Computed distance to the site's neighbours, change in volume per atom and substitution energy for a set of tin-doped crystals

For each of 12 tin-doped crystals, the distance to the site's neighbours, change in volume per atom and substitution energy given in the table were obtained from PET-OMAD-S calculations carried out with UPET 0.3.1.

```
crystal    crystal structure                                                                 defect  mean distance to neighbours (Å)  change in volume (%)  substitution energy (eV)
PdSb               NiAs type                                             Sn-doped, cell of 32 atoms                           2.7441                  -0.2                      -0.2
Ti2GaC              P6_3/mmc                                             Sn-doped, cell of 32 atoms                           2.9560                   1.1                      -0.2
InP                     Imm2    Sn-doped, −1.2% biaxial strain in the (110) plane, cell of 32 atoms                           2.7085                   1.2                       1.6
TiS                NiAs type                                             Sn-doped, cell of 36 atoms                           2.6114                   3.3                       4.5
RuSi               CsCl type                                             Sn-doped, cell of 32 atoms                           2.6121                   2.2                       2.1
Ta2O5                   Cmmm                                             Sn-doped, cell of 28 atoms                           2.0548                   1.2                       6.0
Al3Cu                   C2/m                                             Sn-doped, cell of 36 atoms                           2.8966                   2.9                       0.6
Ga2InP3                   Cm  Sn-doped, −3.6% biaxial strain in the (11-20) plane, cell of 24 atoms                           2.5689                   1.9                       1.8
GaInN2                   R3m                                             Sn-doped, cell of 28 atoms                           2.0624                  -0.1                      -0.1
AlGaO3                   R32                                             Sn-doped, cell of 40 atoms                           2.0650                   2.8                       5.2
In2Pt           antifluorite                                             Sn-doped, cell of 24 atoms                           2.7274                   0.1                      -0.2
Al4Ga3As7                R3m                                             Sn-doped, cell of 42 atoms                           2.6078                   1.1                       0.7
```

For most pairs of crystals in the table, the one with the larger distance to the site's neighbours has the lower substitution energy. Sn-doped RuSi and Sn-doped GaInN2 go against this tendency. Sn-doped RuSi has the larger distance to the site's neighbours of the two (2.6121 Å against 2.0624 Å). Yet its substitution energy is higher: 2.1 eV against -0.1 eV. Of all entries, Sn-doped Ti2GaC has the largest distance to the site's neighbours and Sn-doped Ta2O5 the smallest distance to the site's neighbours, at 2.9560 Å and 2.0548 Å respectively.